### Films with (10-11) faces: band gap, ionisation energy and electron affinity

Calculations with PBEsol in the unnamed plane-wave code gave the band gap, ionisation energy and electron affinity of 9 films with (10-11) faces, which are listed here.

```
crystal,crystal structure,film,band gap (eV),ionisation energy (eV),electron affinity (eV)
C(10-11),R-3,"10.3 Å, H-capped",2.94,3.9,1.0
Hf2CN4(10-11),P-3m1,8.5 Å,2.80,5.6,2.8
CdTiO3(10-11),R-3,13.0 Å,2.79,6.3,3.5
MgGeO3(10-11),R-3,12.3 Å,2.48,6.0,3.5
CaSnO3(10-11),R-3,9.1 Å,2.22,5.1,2.9
Si(10-11),P6_3/mmc,"7.3 Å, H-capped",0.98,4.7,3.8
CaMg2Sb2(10-11),P-3m1,10.6 Å,0.92,4.9,4.0
GeO2(10-11),P3_121,13.8 Å,0.57,7.7,7.1
MgZn2N2(10-11),P-3m1,10.2 Å,0.25,3.8,3.6
```

Across the table, the band gap generally falls as the electron affinity rises. The tendency does not hold for CaMg2Sb2(10-11) and MgZn2N2(10-11). The electron affinity of CaMg2Sb2(10-11) is larger, 4.0 eV against 3.6 eV, but its band gap, 0.92 eV, is larger than that of MgZn2N2(10-11), 0.25 eV. The largest band gap in the table belongs to C(10-11), at 2.94 eV. The smallest band gap belongs to MgZn2N2(10-11), at 0.25 eV.